Using UPET 0.3.1 at the PET-OMat-S level, I obtained the elastic constant C33, formation energy and Young's modulus of 15 crystals that contain palladium, as listed below.

```
crystal,structure,C33 (GPa),formation energy (eV/atom),Young's modulus (GPa)
InPdSn2,P-3m1,101.69,-0.26,34.7
NiPdTeSe,P3m1,132.61,-0.26,46.3
Mg6AuPd,P4/mmm,66.40,-0.35,51.1
InPd4Bi,P-6m2,191.82,-0.34,52.1
Al2Ga2PdGe,R3m,92.71,-0.25,53.1
In4AuPd,P4/mmm,84.71,-0.34,65.4
NiPd2IrGe2,P-4m2,295.74,-0.39,113.4
In2Ni3Pd,P-6m2,197.04,-0.11,117.2
MnFePd2,P4/mmm,178.92,-0.10,127.0
HfZnPd6,P4/mmm,183.10,-0.62,145.9
ZrFePdSi2,I-4m2,302.34,-0.68,203.4
Co2Ni2CuPd,P3m1,315.91,0.08,205.4
Co3Pd,P-6m2,318.60,0.06,213.3
Fe3Pd,P-3m1,251.07,0.08,214.0
Co3PdSi4,R3,331.19,-0.50,217.3
```

Sorting the crystals by formation energy does not bring their Young's modulus into any recognisable order.